## Computed data for crystals that contain boron: formation energy and density

For 16 crystals that contain boron, the table gives the formation energy and density as calculated with PBE in VASP.

```
crystal,structure,formation energy (eV/atom),density (g/cm³)
AlBBi2O6,P4/mmm,-1.522,9.00
Pt3Si3BC,Amm2,0.434,7.85
Co4B3,C2/c,-0.272,7.68
Co2MoB4,Immm,-0.412,7.40
Zr4Mo2BN,P-3m1,-0.306,7.32
In3BSb4,Pm,0.163,5.60
VB2,P6/mmm,-0.744,5.12
AlB4Sb2As3,Imm2,0.202,5.10
Sc3CoBC3,Cm,-0.478,4.32
CaNiBN,P4/nmm,-0.887,4.31
GaBP2,R3m,-0.149,3.68
SrB6,Pm-3m,-0.450,3.42
Sc2Al2BN5,R3m,-1.061,3.29
B4P3N,Pmm2,-0.329,3.05
NaBS2,Pmc2_1,-0.636,1.83
KB2C6,Amm2,-0.079,1.74
```

Of all entries, Pt3Si3BC has the highest formation energy and AlBBi2O6 the lowest formation energy, with 0.434 eV/atom and -1.522 eV/atom. In this set, the formation energy does not follow the density in any clear way. For VB2 and AlB4Sb2As3, the density is almost the same (5.12 g/cm³, 5.10 g/cm³), while the formation energy differs clearly (-0.744 eV/atom, 0.202 eV/atom).